**Calculated Fermi velocities for crystals that contain silicon**

The following table covers 14 crystals that contain silicon. It shows their calculated Fermi velocities, obtained with PBE in GPAW 26.7.0. These results rest on structures relaxed with PBEsol, which is another method than the one used here. The mean atomic mass is not a calculated result. It follows directly from the formula of each crystal.

```
crystal      structure  mean Fermi velocity (×10⁵ m/s)  mean atomic mass (u)
TaWSi             P3m1                           5.121                 131.0
HfTaSi2           R-3m                           4.762                 103.9
PdPtSiGe          P4mm                           8.107                 100.6
TaNiSi    half-Heusler                           3.870                  89.2
BaSi              Cmcm                           3.000                  82.7
HfCo2Si         P4/mmm                           2.944                  81.1
Pd2SiGe         P4/mmm                           6.622                  78.4
TaCoSi2           Pmmm                           3.024                  74.0
TiMoSi            P3m1                           3.126                  57.3
SiGe         NiAs type                          11.948                  50.4
NbSi2           I4/mmm                           6.699                  49.7
TiNbSi2           Immm                           5.264                  49.2
NiSi         rock salt                           8.083                  43.4
Ti2SiC            R-3m                           4.086                  34.0
```

Knowing the mean atomic mass of a crystal here tells us little about its Fermi velocity. The two are not clearly related. For the Fermi velocity, a mean of 8.892 ×10⁵ m/s holds for the 3 crystals that contain germanium, and a mean of 4.544 ×10⁵ m/s for the others.